# Calculated maximum gap near the Fermi level and maximum atomic spin moment for point defects in crystals that contain aluminium

Here we turn to 7 point defects in crystals that contain aluminium. Their maximum gap near the Fermi level and maximum atomic spin moment, as calculated with PBE0@PBE in GPAW, are listed in the table that follows. All crystal structures had first been relaxed with PBEsol, and the calculations were then carried out on those structures.

\begin{tabular}{lrrrr}
\hline
crystal & crystal structure & defect & max. gap near the Fermi level (eV) & max. spin moment of an atom (μB) \\
\hline
LuAl3O6 & R3 & Al vacancy (site 2 of 3), cell of 39 atoms & 5.9 & 0.25 \\
Al3GaO6 & R3 & W-doped, cell of 40 atoms & 3.9 & 2.03 \\
AlGaO3 & R-3 & Al interstitial, cell of 41 atoms & 3.2 & 0.18 \\
Al2O3 & R-3c & Pb-doped, cell of 40 atoms & 3.2 & 0.25 \\
AlBiO3 & R3c & Hg-doped, cell of 40 atoms & 2.6 & 0.12 \\
AlBP2 & – & Si-doped, sheet, cell of 32 atoms & 1.9 & 0.12 \\
Al2B3N5 & C2 & N vacancy (site 1 of 3), cell of 29 atoms & 1.9 & 0.07 \\
\hline
\end{tabular}

On the whole, crystals with a larger maximum atomic spin moment also tend to have a larger maximum gap near the Fermi level, although the trend is not without exceptions. W-doped Al3GaO6 is one case that doesn't fit. Its maximum atomic spin moment of 2.03 μB is larger than the 0.25 μB of the Al vacancy in LuAl3O6. Its maximum gap near the Fermi level of 3.9 eV is smaller than the 5.9 eV of the Al vacancy in LuAl3O6.